The table below lists the entropy at 298 K, bulk modulus and mean nearest-neighbour distance of 11 crystals of space group C2/m, all calculated with PBEsol in Quantum ESPRESSO.

```json
[
  {"crystal": "Ca2MgC3N6", "entropy at 298 K (J/(K·mol of atoms))": 16.68, "bulk modulus (GPa)": 82.41, "mean nearest-neighbour distance (Å)": 1.515},
  {"crystal": "Sc2Si2O7", "entropy at 298 K (J/(K·mol of atoms))": 15.01, "bulk modulus (GPa)": 167.70, "mean nearest-neighbour distance (Å)": 1.713},
  {"crystal": "Y2Si2O7", "entropy at 298 K (J/(K·mol of atoms))": 17.02, "bulk modulus (GPa)": 144.92, "mean nearest-neighbour distance (Å)": 1.745},
  {"crystal": "TiO2", "entropy at 298 K (J/(K·mol of atoms))": 16.96, "bulk modulus (GPa)": 194.96, "mean nearest-neighbour distance (Å)": 1.851},
  {"crystal": "ScGa2Cu3O6", "entropy at 298 K (J/(K·mol of atoms))": 21.68, "bulk modulus (GPa)": 160.47, "mean nearest-neighbour distance (Å)": 1.882},
  {"crystal": "YIn2Cu3O6", "entropy at 298 K (J/(K·mol of atoms))": 24.95, "bulk modulus (GPa)": 131.59, "mean nearest-neighbour distance (Å)": 1.914},
  {"crystal": "NaLi2Co3O6", "entropy at 298 K (J/(K·mol of atoms))": 14.20, "bulk modulus (GPa)": 155.13, "mean nearest-neighbour distance (Å)": 1.956},
  {"crystal": "NbAs2", "entropy at 298 K (J/(K·mol of atoms))": 28.53, "bulk modulus (GPa)": 139.13, "mean nearest-neighbour distance (Å)": 2.600},
  {"crystal": "Mg3As2", "entropy at 298 K (J/(K·mol of atoms))": 31.92, "bulk modulus (GPa)": 56.28, "mean nearest-neighbour distance (Å)": 2.663},
  {"crystal": "Na3ScIn2S6", "entropy at 298 K (J/(K·mol of atoms))": 31.47, "bulk modulus (GPa)": 52.23, "mean nearest-neighbour distance (Å)": 2.668},
  {"crystal": "BaSrMg4Sb4", "entropy at 298 K (J/(K·mol of atoms))": 38.40, "bulk modulus (GPa)": 40.09, "mean nearest-neighbour distance (Å)": 2.973}
]
```

Here entropy at 298 K and bulk modulus pull in opposite directions. Where the entropy at 298 K is higher, the bulk modulus is usually lower. Not every crystal fits. TiO2 has an entropy at 298 K of 16.96 J/(K·mol of atoms) and NaLi2Co3O6 one of 14.20 J/(K·mol of atoms), so the entropy at 298 K of TiO2 is higher. Yet the bulk modulus of TiO2 is higher: 194.96 GPa against 155.13 GPa. Although the entropy at 298 K of Ca2MgC3N6 (16.68 J/(K·mol of atoms)) is close to that of TiO2 (16.96 J/(K·mol of atoms)), the two differ clearly in bulk modulus: 82.41 GPa for Ca2MgC3N6, 194.96 GPa for TiO2. The 6 crystals that contain oxygen have a mean bulk modulus of 159.13 GPa, compared with 74.03 GPa for the rest.

One caution applies here. Whether every one of these crystals can be made is not something such calculations reveal, and some are known only on paper.